### Overview of mean nearest-neighbour distance, maximum zone-centre phonon frequency without LO shift and minimum optical phonon frequency in crystals that contain bromine

This table collects 7 crystals that contain bromine. Their mean nearest-neighbour distance, maximum zone-centre phonon frequency without LO shift and minimum optical phonon frequency were calculated with UPET at the PET-OMAD-S level. No calculation was needed for the mean atomic mass, because it is set by the formula of each crystal.

```json
[
  {"crystal": "K3BrCl2 (I4/mmm)", "mean nearest-neighbour distance (Å)": 3.128, "max. phonon at Γ, no LO shift (cm⁻¹)": 140.5, "mean atomic mass (u)": 44.68, "min. optical phonon at Γ (cm⁻¹)": 38.82},
  {"crystal": "K2PbPBr (Cmmm)", "mean nearest-neighbour distance (Å)": 2.996, "max. phonon at Γ, no LO shift (cm⁻¹)": 214.4, "mean atomic mass (u)": 79.25, "min. optical phonon at Γ (cm⁻¹)": 28.69},
  {"crystal": "Ca6As2Br3Cl3 (P4mm)", "mean nearest-neighbour distance (Å)": 2.846, "max. phonon at Γ, no LO shift (cm⁻¹)": 241.6, "mean atomic mass (u)": 52.60, "min. optical phonon at Γ (cm⁻¹)": 34.29},
  {"crystal": "ZnHgAsBr (R3m)", "mean nearest-neighbour distance (Å)": 2.526, "max. phonon at Γ, no LO shift (cm⁻¹)": 250.9, "mean atomic mass (u)": 105.20, "min. optical phonon at Γ (cm⁻¹)": 15.18},
  {"crystal": "Ag2PbPBr (Cmmm)", "mean nearest-neighbour distance (Å)": 2.569, "max. phonon at Γ, no LO shift (cm⁻¹)": 309.1, "mean atomic mass (u)": 106.76, "min. optical phonon at Γ (cm⁻¹)": -163.41},
  {"crystal": "Sr2LiCBr (P4/mmm)", "mean nearest-neighbour distance (Å)": 2.584, "max. phonon at Γ, no LO shift (cm⁻¹)": 556.8, "mean atomic mass (u)": 54.82, "min. optical phonon at Γ (cm⁻¹)": 18.05},
  {"crystal": "Sr2AgCBr (P4/mmm)", "mean nearest-neighbour distance (Å)": 2.590, "max. phonon at Γ, no LO shift (cm⁻¹)": 655.9, "mean atomic mass (u)": 75.01, "min. optical phonon at Γ (cm⁻¹)": 31.85}
]
```

On the whole, minimum optical phonon frequency and mean atomic mass move in opposite directions here: a higher minimum optical phonon frequency usually comes with a lower mean atomic mass. One exception is K2PbPBr. Its minimum optical phonon frequency is higher than that of Sr2LiCBr (28.69 cm⁻¹ against 18.05 cm⁻¹), yet its mean atomic mass is higher (79.25 u against 54.82 u). The minimum optical phonon frequency spans from -163.41 cm⁻¹ for Ag2PbPBr up to 38.82 cm⁻¹ for K3BrCl2.

A quick reminder about the table: imaginary phonon frequencies are listed as negative numbers, and any of them means the structure is not stable in this form.